For 7 crystals that contain magnesium, formation energy, volume per atom and band gap were computed at the MS-B86bl level with VASP 6.6.1, as listed below.

```
crystal   structure  formation energy (eV/atom)  volume per atom (Å³)  band gap (eV)
SrMgO2       P4/mmm                       -2.26                 14.43           2.18
MgSiAs2       I-42d                       -0.34                 23.93           1.52
MgZn2O3        P3m1                       -1.70                 12.27           1.39
MgCd2O3        P3m1                       -1.38                 15.32           0.49
GdMg2Pt9       R-3m                       -0.66                 17.33           0.00
MgHg2O3        P3m1                       -0.82                 15.92           0.00
MgAuAs       P6_3mc                       -0.40                 19.28           0.00
```

MgSiAs2 has the highest formation energy in the table, -0.34 eV/atom, and SrMgO2 the lowest, -2.26 eV/atom. Crystals with a higher formation energy mostly have a larger volume per atom as well. The trend breaks for MgZn2O3 and SrMgO2. Although the formation energy of MgZn2O3 is higher, at -1.70 eV/atom against -2.26 eV/atom, its volume per atom of 12.27 Å³ is smaller than the 14.43 Å³ of SrMgO2. MgZn2O3 -1.70 eV/atom, MgCd2O3 -1.38 eV/atom, MgHg2O3 -0.82 eV/atom. The formation energy increases at every step down the group. Mean formation energy: -1.54 eV/atom for the 4 entries that contain oxygen, -0.47 eV/atom for the rest.